Formation energies of crystals that contain strontium

For 15 crystals that contain strontium we calculated the formation energies with PBEsol, using GPAW, and the results are collected in the following table. We list the mean atomic mass for reference. It is worked out from the formula, not from the calculations. Not every crystal in this set is necessarily one that can be made. Calculations like these do not settle that question, and some of the entries exist only on paper.

\begin{tabular}{lrr}
\hline
crystal & formation energy (eV/atom) & mean atomic mass (u) \\
\hline
BaSr2Zr3O9 (P4/mmm) & -3.35 & 49 \\
Sr2NbAlO6 (P4/mmm) & -3.06 & 39 \\
SrTiAl2O6 (I-42m) & -2.87 & 29 \\
Sr2FeTeO6 (Fm-3m) & -1.99 & 45 \\
SrMgMn2O5 (Pmmm) & -1.95 & 34 \\
SrHfS3 (P4mm) & -1.74 & 72 \\
SrLuCuS3 (Cmcm) & -1.73 & 70 \\
SrCa2Te3 (C2/c) & -1.66 & 92 \\
SrFe2S2O (Pmmn) & -1.17 & 47 \\
Sr4BiSb (Cmcm) & -0.84 & 114 \\
Sr4Au4Bi2AsP (Imm2) & -0.79 & 139 \\
SrZnAsI (Pmm2) & -0.72 & 89 \\
BaSrBi3Sb3 (P-4m2) & -0.48 & 152 \\
SrSi2 (P4\_332) & -0.41 & 48 \\
SrCaZn4Bi4 (P2/m) & -0.29 & 123 \\
\hline
\end{tabular}

The highest formation energy belongs to SrCaZn4Bi4 (-0.29 eV/atom). The lowest formation energy belongs to BaSr2Zr3O9 (-3.35 eV/atom). Crystals with a higher mean atomic mass mostly have a higher formation energy as well. The tendency does not hold everywhere. Compare SrCa2Te3 and SrSi2: the mean atomic mass is 92 u for SrCa2Te3 and 48 u for SrSi2, while the formation energy is -1.66 eV/atom for SrCa2Te3 and -0.41 eV/atom for SrSi2, so the formation energy of SrCa2Te3 is lower. Likewise, BaSr2Zr3O9 has a higher mean atomic mass than SrMgMn2O5 (49 u and 34 u, respectively), while its formation energy is lower (-3.35 eV/atom against -1.95 eV/atom). Among the crystals that contain oxygen, 6 in all, the mean formation energy is -2.40 eV/atom, while the remaining crystals average -0.96 eV/atom.